## Calculated longitudinal speed of sound, Debye temperature and Young's modulus of crystals of space group Pm-3m

This section reports calculated longitudinal speed of sound, Debye temperature and Young's modulus for 10 crystals of space group Pm-3m. All values were obtained with PBEsol as implemented in Quantum ESPRESSO.

```
crystal   longitudinal speed of sound (km/s)  elastic Debye temperature (K)  Young's modulus (GPa)
CsRb3I4                                 2.18                         104.83                     13
Na3LiBr4                                3.49                         226.23                     33
Sn3PbSe4                                3.78                         233.75                     77
Li3AgCl4                                4.51                         295.32                     44
La4P3Te                                 4.83                         298.61                    109
Sc3PbC                                  5.80                         448.93                    198
Mg8Si3Ge                                7.03                         517.75                    104
Mg3GaN                                  6.68                         532.26                    133
Sc4SN3                                  9.15                         789.58                    314
ZrTi3N4                                 9.42                         849.79                    458
```

As a rule, the crystals whose Young's modulus is higher are also those whose Debye temperature is higher. The tendency is not without exceptions. The tendency does not hold for Sn3PbSe4 and Li3AgCl4: with 77 GPa the Young's modulus of Sn3PbSe4 is higher than the 44 GPa of Li3AgCl4, while the Debye temperature of Sn3PbSe4, 233.75 K, is lower than that of Li3AgCl4, 295.32 K. The Young's modulus ranges from 13 GPa for CsRb3I4 to 458 GPa for ZrTi3N4.